In the table, 9 lead-doped crystals are given with their change in volume per atom and distance to the site's neighbours, which were obtained from PBEsol calculations in VASP 6.6.1.

```
crystal	crystal structure	defect	change in volume (%)	mean distance to neighbours (Å)
Rb3Au3Sb2	R-3m	Pb-doped, cell of 32 atoms	-0.321	3.145
InAs	rock salt	Pb-doped, cell of 32 atoms	0.705	2.930
GaInSb2	P3m1	Pb-doped, cell of 36 atoms	1.096	2.907
TlPt5Si	P4/mmm	Pb-doped, +2.25% biaxial strain in the (001) plane, cell of 28 atoms	0.185	2.900
TiAlCo4	F-43m	Pb-doped, cell of 24 atoms	2.962	2.822
LuNiBi	I-4m2	Pb-doped, −1% biaxial strain in the (001) plane, cell of 24 atoms	0.204	2.729
Li7NbO6	R3	Pb-doped, cell of 28 atoms	9.255	2.331
RbAgO	I4/mmm	Pb-doped, cell of 36 atoms	1.590	2.204
GaB4P2N3	R3m	Pb-doped, cell of 40 atoms	3.059	2.141
```

Of all crystals in the table, Pb-doped Rb3Au3Sb2 has the smallest change in volume per atom (-0.321 %) and Pb-doped Li7NbO6 the largest (9.255 %). When the crystals are compared by change in volume per atom, those with the larger values are mostly found to have a smaller distance to the site's neighbours. Pb-doped InAs and Pb-doped TlPt5Si go against this. Although the change in volume per atom of Pb-doped InAs (0.705 %) is larger than that of Pb-doped TlPt5Si (0.185 %), a larger distance to the site's neighbours is obtained for Pb-doped InAs: 2.930 Å against 2.900 Å.